**Computed density of states near the Fermi level, maximum shift of a host atom and defect formation energy for point defects in crystals that contain carbon**

We calculated the density of states near the Fermi level, maximum shift of a host atom and defect formation energy of 11 point defects in crystals that contain carbon with PBEsol, using VASP, and list them in the following table.

```
crystal,crystal structure,defect,DOS within 0.4 eV of the Fermi level (states/eV per atom),max. shift of a host atom (Å),defect formation energy (eV)
HfTa4C5,C2/m,"N interstitial, cell of 31 atoms",0.269,0.189,3.58
Nb2CN,P-3m1,"N interstitial, cell of 37 atoms",0.382,0.600,3.47
Hf5Si2C3,R-3m,"Si vacancy, cell of 29 atoms",0.323,0.068,2.56
TaSiC2,P3m1,"C vacancy (site 6 of 6), cell of 35 atoms",0.307,0.401,1.49
HfTiC2,R-3m,"O interstitial, cell of 29 atoms",0.178,0.162,1.08
TiAl2Mo3C2,P3m1,"Al-on-Mo antisite (site 2 of 3), cell of 32 atoms",0.471,0.055,1.02
HfTa2C3,P-3m1,"Ta-on-Hf antisite, cell of 48 atoms",0.270,0.035,0.86
TiWCS,P-6m2,"W vacancy, cell of 31 atoms",0.418,0.144,0.16
Ta2NbC3,P-3m1,"Nb-on-Ta antisite, cell of 24 atoms",0.323,0.012,0.05
HfTiCN,P4/mmm,"N-on-C antisite, −1% biaxial strain in the (001) plane, cell of 32 atoms",0.285,0.030,-1.84
Ti5CN4,R-3m,"N-on-C antisite, cell of 40 atoms",0.383,0.018,-2.05
```

Values of maximum shift of a host atom range from 0.012 Å for the Nb-on-Ta antisite in Ta2NbC3 to 0.600 Å for the N interstitial in Nb2CN. In most cases, the higher the defect formation energy, the larger the maximum shift of a host atom. Compared with the O interstitial in HfTiC2, the Si vacancy in Hf5Si2C3 has a higher defect formation energy (2.56 eV versus 1.08 eV) and yet a smaller maximum shift of a host atom (0.068 Å versus 0.162 Å).

All defects are treated as neutral. Their energies are given for exchange of atoms with the pure elements.